Calculated maximum shift of a host atom and outward shift of the neighbours for germanium vacancies

The table below lists the maximum shift of a host atom and outward shift of the neighbours of 16 germanium vacancies, calculated with GFN1-xTB in tblite.

```json
[
  {"crystal": "Si3Ge3Sn2", "crystal structure": "Cm", "defect": "Ge vacancy (next to 2 Ge and 2 Si), cell of 31 atoms", "max. shift of a host atom (Å)": 2.318, "mean outward shift of neighbours (Å)": -0.6},
  {"crystal": "Si3Ge4Sn", "crystal structure": "P-43m", "defect": "Ge vacancy, cell of 31 atoms", "max. shift of a host atom (Å)": 1.458, "mean outward shift of neighbours (Å)": -0.5},
  {"crystal": "Si3Ge5Sn2", "crystal structure": "I-4m2", "defect": "Ge vacancy (site 1 of 3), cell of 29 atoms", "max. shift of a host atom (Å)": 0.277, "mean outward shift of neighbours (Å)": -0.2},
  {"crystal": "Ge7Sn", "crystal structure": "I-42m", "defect": "Ge vacancy (site 3 of 3), cell of 31 atoms", "max. shift of a host atom (Å)": 0.201, "mean outward shift of neighbours (Å)": -0.2},
  {"crystal": "Si5Ge7", "crystal structure": "Cm", "defect": "Ge vacancy (site 2 of 7), cell of 23 atoms", "max. shift of a host atom (Å)": 0.239, "mean outward shift of neighbours (Å)": -0.1},
  {"crystal": "SiGeSn", "crystal structure": "P3m1", "defect": "Ge vacancy (next to 4 Sn), cell of 23 atoms", "max. shift of a host atom (Å)": 0.775, "mean outward shift of neighbours (Å)": -0.7},
  {"crystal": "GeSn3", "crystal structure": "P2/m", "defect": "Ge vacancy, cell of 31 atoms", "max. shift of a host atom (Å)": 2.021, "mean outward shift of neighbours (Å)": -0.5},
  {"crystal": "Si3Ge5", "crystal structure": "P-42m", "defect": "Ge vacancy (next to 4 Ge), −1% biaxial strain in the (001) plane, cell of 31 atoms", "max. shift of a host atom (Å)": 0.227, "mean outward shift of neighbours (Å)": -0.2},
  {"crystal": "SiGe6", "crystal structure": "R-3m", "defect": "Ge vacancy (site 6 of 6), cell of 55 atoms", "max. shift of a host atom (Å)": 0.179, "mean outward shift of neighbours (Å)": -0.2},
  {"crystal": "Si2Ge", "crystal structure": "Pm", "defect": "Ge vacancy (site 4 of 4), cell of 23 atoms", "max. shift of a host atom (Å)": 0.215, "mean outward shift of neighbours (Å)": -0.1},
  {"crystal": "SiGe3", "crystal structure": "P3m1", "defect": "Ge vacancy (next to 3 Ge and 1 Si), cell of 35 atoms", "max. shift of a host atom (Å)": 0.134, "mean outward shift of neighbours (Å)": -0.1},
  {"crystal": "SiGe5", "crystal structure": "Imm2", "defect": "Ge vacancy (next to 3 Ge and 1 Si), cell of 29 atoms", "max. shift of a host atom (Å)": 0.169, "mean outward shift of neighbours (Å)": -0.1},
  {"crystal": "SiGe5Sn2", "crystal structure": "P3m1", "defect": "Ge vacancy (site 1 of 5), −2.4% biaxial strain in the (0001) plane, cell of 31 atoms", "max. shift of a host atom (Å)": 2.130, "mean outward shift of neighbours (Å)": -0.6},
  {"crystal": "SiGe2Sn3", "crystal structure": "P3m1", "defect": "Ge vacancy (next to 1 Ge and 3 Si), cell of 23 atoms", "max. shift of a host atom (Å)": 2.119, "mean outward shift of neighbours (Å)": -0.6},
  {"crystal": "Si6Ge7Sn", "crystal structure": "R3m", "defect": "Ge vacancy (site 7 of 7), cell of 41 atoms", "max. shift of a host atom (Å)": 2.068, "mean outward shift of neighbours (Å)": -0.6},
  {"crystal": "SiGe4Sn3", "crystal structure": "P3m1", "defect": "Ge vacancy (site 3 of 4), cell of 31 atoms", "max. shift of a host atom (Å)": 2.367, "mean outward shift of neighbours (Å)": -0.5}
]
```

A larger maximum shift of a host atom mostly went together with a smaller outward shift of the neighbours. The trend did not hold for the Ge vacancy in SiGe4Sn3 compared with the Ge vacancy in SiGeSn. Although the Ge vacancy in SiGe4Sn3 had the larger maximum shift of a host atom (2.367 Å versus 0.775 Å), its outward shift of the neighbours (-0.5 Å) was larger than that of the Ge vacancy in SiGeSn (-0.7 Å). A mean maximum shift of a host atom of 1.573 Å was found for the 10 crystals that contain tin, compared with 0.194 Å for the remainder. The maximum shift of a host atom was largest for the Ge vacancy in SiGe4Sn3 (2.367 Å) and smallest for the Ge vacancy in SiGe3 (0.134 Å).